**Formation energy, volume per atom and effective hole mass in a set of crystals that contain gallium**

The table below gives the formation energy, volume per atom and effective hole mass of 18 crystals that contain gallium. I calculated all values with r2SCAN in the unnamed code.

| crystal | formation energy (eV/atom) | volume per atom (Å³) | hole mass (mₑ) |
|---|---|---|---|
| Ga6Sb4AsP (Cm) | -0.2899 | 26.2 | 0.1 |
| Ga5SbAs4 (Imm2) | -0.3959 | 23.9 | 0.1 |
| Al2Ga2InSb4As (C2) | -0.2704 | 28.9 | 0.1 |
| AlGa2In3As3P3 (P31m) | -0.4015 | 24.2 | 0.2 |
| Al4Ga2SbAs3P2 (P1) | -0.5331 | 23.0 | 0.3 |
| GaP (wurtzite) | -0.5169 | 20.3 | 0.3 |
| YScGaN3 (C2/c) | -1.3132 | 12.0 | 0.3 |
| MgGa2Te3Se (P1) | -0.6746 | 30.9 | 0.4 |
| LiGa2AgSe4 (I-4) | -0.8019 | 24.1 | 0.5 |
| AlGaHgSe2 (C2/m) | -0.5960 | 27.9 | 0.5 |
| Al2GaIn3N6 (C2/m) | -0.3490 | 10.6 | 0.6 |
| Y2ScGa2InN6 (Cm) | -0.9677 | 12.3 | 0.6 |
| AlGaS3 (R-3) | -0.9433 | 17.7 | 0.6 |
| YSc2Ga2N5 (R-3m) | -1.2623 | 11.2 | 0.7 |
| AlGaAg2S4 (I-4) | -0.7929 | 21.4 | 0.7 |
| Al2GaInCu4O8 (C2/m) | -1.8011 | 11.1 | 1.1 |
| AlGaTeO6 (P-42_1m) | -2.0246 | 10.0 | 1.4 |
| La2GaAg3O6 (C2/m) | -1.9559 | 16.6 | 1.5 |

Of the crystals in the table, Al2Ga2InSb4As has the highest formation energy (-0.2704 eV/atom) and AlGaTeO6 the lowest (-2.0246 eV/atom). The table shows a general trend of lower formation energies in crystals with larger effective hole masses. The tendency does not hold for Al2GaIn3N6 and YScGaN3. The effective hole mass is 0.6 mₑ for Al2GaIn3N6 and 0.3 mₑ for YScGaN3, so it is larger for Al2GaIn3N6, whereas the formation energy of Al2GaIn3N6 (-0.3490 eV/atom) is higher than that of YScGaN3 (-1.3132 eV/atom). The mean formation energy is -1.9272 eV/atom for the 3 crystals that contain oxygen and -0.6739 eV/atom for the others.